Below are mean nearest-neighbour distance and surface energy of 12 films with (10-11) faces. All values were calculated with SevenNet-l3i5 in SevenNet 0.13.0.

```
crystal	crystal structure	film	mean nearest-neighbour distance (Å)	surface energy (J/m²)
CoAs2O6(10-11)	P-31m	12.1 Å	1.856	0.68
PtTe(10-11)	R-3m	10.1 Å	2.586	0.71
RhPb(10-11)	P6/mmm	12.1 Å	2.689	0.80
TiZnO3(10-11)	R-3	8.4 Å	1.872	0.91
CuAu4(10-11)	R-3m	5.0 Å	2.701	0.91
Ti(10-11)	hcp	19.8 Å	2.782	1.07
Al2O3(10-11)	R-3c	6.0 Å	1.824	1.12
Al4Co(10-11)	R-3m	4.9 Å	2.489	1.13
AlGaO3(10-11)	R-3	8.1 Å	1.818	1.57
MgB2(10-11)	P6/mmm	10.6 Å	1.940	1.58
Ni2Pt(10-11)	P-3m1	4.3 Å	2.344	1.88
Ni(10-11)	R-3m	10.5 Å	2.471	2.06
```

The mean nearest-neighbour distance of Ti(10-11), 2.782 Å, is the largest in the table. That of AlGaO3(10-11), 1.818 Å, is the smallest. Surface energy and mean nearest-neighbour distance are not clearly related here. Similar surface energy, different mean nearest-neighbour distance: Al2O3(10-11) at 1.12 J/m² and 1.824 Å, Al4Co(10-11) at 1.13 J/m² and 2.489 Å.